Using SIESTA 5.4.2 at the LDA level, we have calculated the band gap, electron affinity and ionisation energy of 15 films that contain tellurium, and the table below sets them side by side. The starting point for these calculations was a set of structures already relaxed with PBE.

\begin{tabular}{lrrrrr}
\hline
crystal & crystal structure & film & band gap (eV) & electron affinity (eV) & ionisation energy (eV) \\
\hline
ZnTe(11-20) & wurtzite & 4.3 Å & 3.0 & 2.90 & 5.87 \\
Mg4Te3Se(010) & Cm & 6.8 Å & 2.6 & 3.36 & 5.92 \\
ZnCd4Te5(100) & Imm2 & 4.6 Å & 2.2 & 3.41 & 5.57 \\
MgCd2Te3(11-20) & P3m1 & 4.7 Å & 2.3 & 3.48 & 5.81 \\
Rb2TeCl6(111) & Fm-3m & 18.3 Å & 2.6 & 3.70 & 6.27 \\
Zn3Cd3TeSe3S2(10-10) & P31m & 6.3 Å & 2.1 & 3.85 & 5.92 \\
Zn5TeSe4(100) & I-4m2 & 8.3 Å & 1.7 & 3.89 & 5.56 \\
SnPbTeSe(11-20) & R3m & 8.9 Å & 0.8 & 3.98 & 4.79 \\
Pb6Te2SeS3(110) & P2/m & 3.8 Å & 0.3 & 4.00 & 4.28 \\
ZnHg2Te2Se(100) & I-4m2 & 4.5 Å & 1.4 & 4.05 & 5.48 \\
MgCd3HgTe5(100) & Imm2 & 9.4 Å & 1.3 & 4.13 & 5.44 \\
AuGe2SbTe5(11-20) & P3m1 & 4.2 Å & 0.3 & 4.25 & 4.52 \\
InAuTe2(11-20) & P3m1 & 6.9 Å & 0.8 & 4.35 & 5.15 \\
PtTeSe(11-20) & P3m1 & 3.9 Å & 0.6 & 4.45 & 5.02 \\
HgTe(10-10) & P3\_221 & 15.1 Å & 0.9 & 4.49 & 5.42 \\
\hline
\end{tabular}

The ionisation energy ranges from 4.28 eV for Pb6Te2SeS3(110) up to 6.27 eV for Rb2TeCl6(111). On the whole, crystals with a higher ionisation energy also tend to have a larger band gap, although the trend is not without exceptions. Looking closely, Zn3Cd3TeSe3S2(10-10) and MgCd2Te3(11-20) do not fit the pattern. The ionisation energy is 5.92 eV for Zn3Cd3TeSe3S2(10-10) and 5.81 eV for MgCd2Te3(11-20), while the band gap is 2.1 eV for Zn3Cd3TeSe3S2(10-10) and 2.3 eV for MgCd2Te3(11-20), so the band gap of Zn3Cd3TeSe3S2(10-10) is smaller.